Below are the change in volume per atom and distance to the site's neighbours of 12 point defects in crystals that contain bromine, all calculated in UPET 0.3.1 at the PET-OMat-S level.

<table>
<tr><th>crystal</th><th>crystal structure</th><th>defect</th><th>change in volume (%)</th><th>mean distance to neighbours (Å)</th></tr>
<tr><td>KBr</td><td>R-3m</td><td>25% Ba, −2.4% biaxial strain in the (111) plane</td><td>3.4</td><td>3.365</td></tr>
<tr><td>CuBr</td><td>zinc blende</td><td>Mn-doped, cell of 32 atoms</td><td>1.6</td><td>2.534</td></tr>
<tr><td>Cs3RbBr4</td><td>Im-3m</td><td>I-doped, cell of 32 atoms</td><td>1.4</td><td>3.865</td></tr>
<tr><td>NaBr</td><td>rock salt</td><td>S-doped, cell of 32 atoms</td><td>1.1</td><td>2.822</td></tr>
<tr><td>YBe2BrN2</td><td>P-6m2</td><td>Te-doped, cell of 24 atoms</td><td>1.0</td><td>2.414</td></tr>
<tr><td>Rb2SnBr6</td><td>Fm-3m</td><td>4.17% Te</td><td>0.5</td><td>2.828</td></tr>
<tr><td>Ag3SBr</td><td>R3</td><td>As-doped, cell of 35 atoms</td><td>0.4</td><td>2.596</td></tr>
<tr><td>MnSbS2Br</td><td>C2/m</td><td>16.7% Cr</td><td>0.4</td><td>2.552</td></tr>
<tr><td>Cs2BrCl</td><td>P4/mmm</td><td>12.5% S, +1.2% biaxial strain in the (001) plane</td><td>0.1</td><td>3.926</td></tr>
<tr><td>RbBr</td><td>rock salt</td><td>6.25% S</td><td>-0.1</td><td>3.343</td></tr>
<tr><td>RbSn2AsBr2</td><td>P-6m2</td><td>Cl-doped, cell of 24 atoms</td><td>-0.9</td><td>3.306</td></tr>
<tr><td>K2PtBr4</td><td>P4/mmm</td><td>25% Se, +2.4% biaxial strain in the (001) plane</td><td>-2.8</td><td>2.361</td></tr>
</table>

The largest distance to the site's neighbours belongs to Cs2BrCl with 12.5% S (3.926 Å), the smallest to K2PtBr4 with 25% Se (2.361 Å). These data show no clear trend of change in volume per atom with distance to the site's neighbours. KBr with 25% Ba and RbBr with 6.25% S have nearly the same distance to the site's neighbours (3.365 Å, 3.343 Å) but clearly different changes in volume per atom (3.4 %, -0.1 %). The 4 crystals that contain rubidium average 3.336 Å in distance to the site's neighbours, the others 2.821 Å.